## Data brief: minimum direct gaps of crystals of space group P6_3/mmc

Calculated values of minimum direct gaps are given for 9 crystals of space group P6_3/mmc. The calculations used PBEsol in Elk. All structures were relaxed with PBE before these calculations. Mean atomic masses are given for reference and follow from the formulae.

| crystal | mean atomic mass (u) | minimum direct gap (eV) |
|---|---|---|
| C | 12.01 | 4.90 |
| Li3P | 12.95 | 2.07 |
| Li3Sb | 35.65 | 1.77 |
| Li3As | 23.94 | 1.69 |
| NaBeAs | 35.64 | 1.26 |
| ScN | 29.48 | 1.09 |
| YN | 51.46 | 0.91 |
| Si | 28.09 | 0.90 |
| K3P | 37.07 | 0.28 |

The largest minimum direct gap belongs to C and the smallest minimum direct gap to K3P. On the whole, the mean atomic mass falls as the minimum direct gap rises.

Compare Li3Sb with Si: the minimum direct gap is 1.77 eV against 0.90 eV, so larger for Li3Sb, while the mean atomic mass of Li3Sb is higher, 35.65 u against 28.09 u. YN and Si have nearly the same minimum direct gap (0.91 eV and 0.90 eV) but clearly different mean atomic mass: 51.46 u against 28.09 u. With one element replaced by the next one down its group each time, the minimum direct gap changes direction along the way: Li3P 2.07 eV, Li3As 1.69 eV, Li3Sb 1.77 eV.